Crystals that contain tellurium: computed formation energies

The table lists formation energies for 10 crystals that contain tellurium, calculated at the PBEsol level with VASP. The formula alone fixes the mean atomic mass, so this column is not a computed result.

```json
[
  {"crystal": "LiTa2AgTe6", "structure": "C2/m", "formation energy (eV/atom)": -0.358, "mean atomic mass (u)": 124.23},
  {"crystal": "Pt2TeSeS2", "structure": "P2_1", "formation energy (eV/atom)": -0.291, "mean atomic mass (u)": 110.14},
  {"crystal": "Sb4Te3Se3", "structure": "Cm", "formation energy (eV/atom)": -0.012, "mean atomic mass (u)": 110.68},
  {"crystal": "AuSn2SbTe5", "structure": "P3m1", "formation energy (eV/atom)": -0.146, "mean atomic mass (u)": 132.68},
  {"crystal": "NaNbAg2Te4", "structure": "I-42m", "formation energy (eV/atom)": -0.183, "mean atomic mass (u)": 105.25},
  {"crystal": "Ge4Sn2TeSe5", "structure": "P1", "formation energy (eV/atom)": -0.268, "mean atomic mass (u)": 87.53},
  {"crystal": "Tl2SnPbTe4", "structure": "C2/m", "formation energy (eV/atom)": -0.242, "mean atomic mass (u)": 155.63},
  {"crystal": "In2Au2Te3S", "structure": "C2", "formation energy (eV/atom)": -0.188, "mean atomic mass (u)": 129.81},
  {"crystal": "Cd4Sn2Te3Se3", "structure": "Cm", "formation energy (eV/atom)": -0.363, "mean atomic mass (u)": 108.90},
  {"crystal": "AlAuTeSe", "structure": "P4mm", "formation energy (eV/atom)": -0.231, "mean atomic mass (u)": 107.63}
]
```

The formation energy ranges from -0.363 eV/atom for Cd4Sn2Te3Se3 to -0.012 eV/atom for Sb4Te3Se3. The mean atomic mass and the formation energy show no clear relation in this table. Pt2TeSeS2 and Sb4Te3Se3 have nearly the same mean atomic mass (110.14 u and 110.68 u) but clearly different formation energies (-0.291 eV/atom and -0.012 eV/atom).